### Table of mean nearest-neighbour distance, density and band gap: crystals that contain hydrogen

Values: mean nearest-neighbour distance, density and band gap of 15 crystals that contain hydrogen, obtained from r2SCAN calculations run in the unnamed code.

| crystal | structure | mean nearest-neighbour distance (Å) | density (g/cm³) | band gap (eV) |
|---|---|---|---|---|
| NaCuH2O2 | C2 | 1.3372 | 2.99 | 2.3 |
| AcH2 | fluorite | 2.5631 | 7.34 | 0.0 |
| LiHS | Ama2 | 1.7243 | 1.41 | 3.9 |
| Zn2NiH4 | Cmmm | 1.6720 | 5.75 | 0.0 |
| ScZn2Te3H | P-6m2 | 2.6680 | 6.42 | 0.0 |
| Sr2H3NO6 | P-62m | 1.3364 | 3.57 | 3.4 |
| La2YH6F3 | R-3m | 2.2607 | 3.65 | 2.6 |
| SnH5CI3N2 | Amm2 | 1.6995 | 3.45 | 1.0 |
| Ba8Sb4H2O | I4/mmm | 2.9479 | 5.16 | 1.0 |
| BaSr3H6Se12N2 | P-6 | 1.8966 | 4.22 | 0.2 |
| InHO2 | Pmn2_1 | 1.4341 | 6.12 | 2.5 |
| TaNbH2O6 | R-3 | 1.5656 | 6.92 | 2.5 |
| La2HSeSF | P3m1 | 2.6287 | 5.73 | 2.3 |
| BaH2 | Pnma | 2.6682 | 4.17 | 3.3 |
| CsRb3H4 | Pm-3m | 3.0596 | 2.85 | 2.9 |

The mean nearest-neighbour distance does not follow the band gap in any clear way here. CsRb3H4 has the largest mean nearest-neighbour distance in the table, 3.0596 Å, and Sr2H3NO6 the smallest, 1.3364 Å.